The table below lists the minimum optical phonon frequency, maximum zone-centre phonon frequency without LO shift and mean nearest-neighbour distance of 16 crystals that contain tin. I calculate all values with SevenNet-0 in SevenNet.

| crystal | min. optical phonon at Γ (cm⁻¹) | max. phonon at Γ, no LO shift (cm⁻¹) | mean nearest-neighbour distance (Å) |
|---|---|---|---|
| Ba3Ti2SnO9 (Pmm2) | −191.35 | 673 | 2.134 |
| Zr2TiSn3O9 (Amm2) | −132.87 | 719 | 2.018 |
| SnS2 (Fd-3m) | 45.10 | 289 | 2.603 |
| Ni2CuSn (Heusler) | 130.60 | 184 | 2.583 |
| MgAu4Sn (F-43m) | −36.58 | 202 | 2.948 |
| Al3InSn2O8 (Cm) | 37.58 | 813 | 1.925 |
| CaLi4CdSn2 (R-3m) | −31.51 | 313 | 2.839 |
| CaNbSnPbO6 (F-43m) | −174.32 | 755 | 2.211 |
| SnTeO4 (Cmmm) | −127.83 | 649 | 2.127 |
| HfSnPb2O6 (P4/mmm) | −109.33 | 724 | 2.233 |
| SrSn2PbO6 (P4mm) | −69.72 | 678 | 2.186 |
| GeSn2N4 (R3m) | 84.93 | 705 | 2.036 |
| Rb2Sn2O5 (P4/mmm) | 81.25 | 675 | 2.246 |
| BaSnO3 (cubic perovskite) | 115.51 | 573 | 2.267 |
| Ba3SnO4 (Amm2) | −255.73 | 433 | 2.448 |
| Zr2HfSn3O9 (Cmmm) | −192.62 | 818 | 2.152 |

- I see a tendency for the mean nearest-neighbour distance to be smaller in crystals whose maximum zone-centre phonon frequency without LO shift is higher.
- HfSnPb2O6 and SnTeO4 go against this: HfSnPb2O6 has the higher maximum zone-centre phonon frequency without LO shift (724 cm⁻¹ against 649 cm⁻¹), yet its mean nearest-neighbour distance is larger, 2.233 Å against 2.127 Å.
- Of all the crystals here, MgAu4Sn comes out with the largest mean nearest-neighbour distance (2.948 Å), while Al3InSn2O8 has the smallest (1.925 Å).

I list imaginary phonon frequencies as negative numbers here. Any negative entry therefore means that the structure is not stable in this form. Whether all of these crystals can be made is not something these calculations show, and some exist only on paper.